### Debye temperature, longitudinal speed of sound and maximum zone-centre phonon frequency without LO shift for a set of crystals of space group C2/m

Calculations with SevenNet-l3i5 in SevenNet gave the Debye temperature, longitudinal speed of sound and maximum zone-centre phonon frequency without LO shift of 20 crystals of space group C2/m, which are listed in the table. Unlike the other columns, the mean atomic mass came directly from the formula of each crystal.

```
crystal,mean atomic mass (u),elastic Debye temperature (K),longitudinal speed of sound (km/s),"max. phonon at Γ, no LO shift (cm⁻¹)"
In3WMo2O12,50.68,439.46,6.21,761.6
Ti2WMoC4,52.95,615.29,7.40,685.9
TaSbO5,54.67,473.84,6.68,939.5
ZrAl6W,54.62,341.88,5.63,327.6
Fe3Co2Pd5,81.75,346.80,5.05,263.2
HfGa6W,97.58,190.31,3.73,197.1
CrCo2Se4,69.39,314.90,4.50,259.7
WMo3Si8,58.03,510.07,6.86,468.5
Mg2TiGeO6,26.51,536.84,7.06,680.2
Lu2Sn2O7,63.58,310.63,4.91,863.2
AgIrRu2,125.56,248.59,4.49,200.9
NaLiAl2O4,18.49,802.40,8.65,670.0
NbW3Si6Ge2,79.85,431.08,5.96,422.1
HfMoN2,75.61,376.48,4.98,539.0
Zn13Cr,64.42,234.05,3.88,267.4
Lu3In2N5,82.46,419.89,5.37,544.5
HfNb2N3,67.72,441.49,6.17,598.2
Ti4NbN5,35.44,730.99,9.01,581.4
TaReSi2Pb2,139.62,227.90,3.79,310.9
Nb2As3,82.12,297.70,4.55,297.7
```

Where the longitudinal speed of sound was higher, the Debye temperature was mostly higher too. ZrAl6W and HfMoN2 did not fit this. The longitudinal speed of sound of ZrAl6W was higher (5.63 km/s against 4.98 km/s), but its Debye temperature, 341.88 K, was lower than the 376.48 K of HfMoN2. The mean Debye temperature was 627.71 K for the 3 crystals that contain titanium and 376.91 K for the rest.